For 18 crystals of three elements, the table gives the density, volume per atom and minimum optical phonon frequency as calculated with PBEsol using Quantum ESPRESSO. Mean atomic masses come from the chemical formulas, not from the calculations.

| crystal | structure | density (g/cm³) | volume per atom (Å³) | min. optical phonon at Γ (cm⁻¹) | mean atomic mass (u) |
|---|---|---|---|---|---|
| KCdF3 | cubic perovskite | 4.1 | 16.9 | -43 | 41.7 |
| Ga4AsP3 | P-4m2 | 4.5 | 20.7 | 74 | 55.8 |
| GeSiC2 | P3m1 | 4.7 | 11.1 | 132 | 31.2 |
| YAlAg2 | Heusler | 7.2 | 19.1 | 92 | 82.9 |
| Sc3AlN4 | P4/mmm | 4.3 | 10.5 | 79 | 27.2 |
| CsAlSe2 | Fd-3m | 3.5 | 38.1 | -95 | 79.5 |
| NaNbSe3 | R3c | 4.9 | 24.0 | 16 | 70.6 |
| Ca2MgS3 | Immm | 2.7 | 20.7 | 108 | 33.4 |
| GaInAs2 | P-4m2 | 5.5 | 25.4 | 57 | 83.6 |
| ScGaO3 | R-3 | 5.1 | 10.6 | 172 | 32.5 |
| CaNi2P2 | I4/mmm | 5.3 | 13.8 | 140 | 43.9 |
| GaIn3P4 | Amm2 | 4.7 | 24.0 | 53 | 67.3 |
| AlSbP2 | P3m1 | 3.5 | 25.2 | 38 | 52.7 |
| Li2PtH6 | Fm-3m | 5.0 | 8.0 | 196 | 23.9 |
| AlAuTe2 | P-3m1 | 8.3 | 23.8 | 72 | 119.8 |
| Sr2OsH6 | Fm-3m | 5.7 | 11.9 | 132 | 41.3 |
| Li2SiO3 | Cmc2_1 | 2.5 | 9.8 | 203 | 15.0 |
| Mg3BiH3 | Pm-3m | 3.2 | 21.1 | -430 | 40.7 |

As a rule, the minimum optical phonon frequency is lower where the volume per atom is larger, with some exceptions. GaInAs2 runs against this: its volume per atom is larger than that of Mg3BiH3 (25.4 Å³ against 21.1 Å³), yet its minimum optical phonon frequency is higher (57 cm⁻¹ against -430 cm⁻¹). With almost equal volume per atom, 20.7 Å³ for Ca2MgS3 and 21.1 Å³ for Mg3BiH3, the two differ clearly in minimum optical phonon frequency: 108 cm⁻¹ against -430 cm⁻¹. Imaginary phonon frequencies are listed here as negative numbers. Where one occurs, the structure is not stable in the form considered.